**Point defects in crystals that contain antimony: calculated change in volume per atom and distance to the site's neighbours**

I ran PBE calculations in Quantum ESPRESSO for 13 point defects in crystals that contain antimony, and the table below gives the change in volume per atom and distance to the site's neighbours that came out of them.

| crystal | crystal structure | defect | change in volume (%) | mean distance to neighbours (Å) |
|---|---|---|---|---|
| Ti3Sb | Pm-3n | 12.5% P | −1.9 | 2.750 |
| Rb2Mg2BiSb | P4mm | Ag-doped, cell of 24 atoms | −0.8 | 3.016 |
| Li3LaSbP | P3m1 | 8.33% Mg | −0.4 | 2.932 |
| Hf5Sb4 | P6_3/mcm | W-doped, cell of 36 atoms | −0.6 | 3.194 |
| Al4Sb3P | P-43m | Te-doped, cell of 32 atoms | 0.3 | 2.761 |
| B2SbAs | P-4m2 | 25% Ge | 0.1 | 2.129 |
| Ga2SbP | P-4m2 | Ge-doped, cell of 32 atoms | 0.4 | 2.488 |
| In4Sb3P | P-43m | 25% Zn | −6.5 | 2.624 |
| AlGa2SbP2 | P3m1 | Sn-doped, cell of 24 atoms | 2.6 | 2.595 |
| Ga6Sb2As3P | Pmm2 | 16.7% Sn | 6.1 | 2.752 |
| CuSbS2 | Pnma | 25% Zn | 1.1 | 2.365 |
| In3SbAsP | Cm | 25% S | −1.2 | 2.720 |
| La2Sb2TeS | P4/nmm | Se-doped, cell of 24 atoms | 0.8 | 3.073 |

Ga6Sb2As3P with 16.7% Sn comes out with the largest change in volume per atom in the table (6.1 %), and In4Sb3P with 25% Zn with the smallest change in volume per atom (−6.5 %). In this set of crystals, knowing the change in volume per atom tells you little about the distance to the site's neighbours.